The table below lists the minimum optical phonon frequency and mean nearest-neighbour distance of 13 crystals of space group I-4, all calculated with MACE-MPA-0 in MACE.

```
crystal     min. optical phonon at Γ (cm⁻¹)  mean nearest-neighbour distance (Å)
MgZnSn2Sb4                            39.55                                 2.74
Sc2AlGaN4                            196.48                                 1.98
K2GaInS4                              52.51                                 2.55
TiSi5N8                              131.13                                 1.76
Be2GeSnSb4                            61.70                                 2.54
LaTaSi2O8                            108.73                                 1.76
Zr2HfSnSe8                            32.24                                 2.65
YTaSi2O8                             154.72                                 1.75
ScTaSi2O8                            175.47                                 1.74
HfSi4GeP8                            −63.05                                 2.29
InAgGeSe4                             45.15                                 2.48
MgSi2GeN4                             69.24                                 1.88
ZrHfNbGeO8                           121.73                                 1.93
```

Sc2AlGaN4 has the highest minimum optical phonon frequency here, 196.48 cm⁻¹, while HfSi4GeP8 has the lowest minimum optical phonon frequency, −63.05 cm⁻¹. The mean nearest-neighbour distance and the minimum optical phonon frequency mostly move in opposite directions here. Not every pair fits. Sc2AlGaN4 has a mean nearest-neighbour distance of 1.98 Å and LaTaSi2O8 one of 1.76 Å, so the mean nearest-neighbour distance of Sc2AlGaN4 is larger, but the minimum optical phonon frequency of Sc2AlGaN4 is higher: 196.48 cm⁻¹, compared with 108.73 cm⁻¹ for LaTaSi2O8. Taking only the 3 crystals that contain tantalum, we get a mean minimum optical phonon frequency of 146.31 cm⁻¹. The other crystals give 68.67 cm⁻¹. Negative values in the phonon table should be read as imaginary frequencies, and any imaginary frequency tells us the structure is not stable in the form given here.